**Calculated longitudinal speed of sound, density and transverse speed of sound for crystals that contain scandium**

I calculated the longitudinal speed of sound, density and transverse speed of sound of 8 crystals that contain scandium with MACE-MPA-0+D3(BJ) in MACE 0.3.16, and the results are in the table below.

| crystal | longitudinal speed of sound (km/s) | density (g/cm³) | transverse speed of sound (km/s) |
|---|---|---|---|
| ScAl2InN4 (Pmmm) | 8.960 | 5.42 | 5.12 |
| Sc5GaN6 (P-6m2) | 8.052 | 4.10 | 4.31 |
| Sc2GaInO6 (R-3) | 6.728 | 5.03 | 3.64 |
| La2ScAlO6 (R-3) | 6.829 | 6.17 | 3.59 |
| ScGaIn2O6 (R3) | 6.501 | 6.16 | 3.37 |
| Sc2HfSiO7 (Cm) | 6.150 | 4.71 | 3.02 |
| MgSc4HfIn2O12 (C2) | 5.498 | 4.72 | 2.24 |
| ScGa2InO6 (Cm) | 5.099 | 5.53 | 2.09 |

As a rule, a higher longitudinal speed of sound goes with a higher transverse speed of sound in this table, with some exceptions. La2ScAlO6 and Sc2GaInO6 go against this. The longitudinal speed of sound of La2ScAlO6 is higher (6.829 km/s against 6.728 km/s), but its transverse speed of sound is lower than that of Sc2GaInO6 (3.59 km/s against 3.64 km/s). Of all the crystals here, ScAl2InN4 has the highest longitudinal speed of sound (8.960 km/s), while ScGa2InO6 has the lowest (5.099 km/s).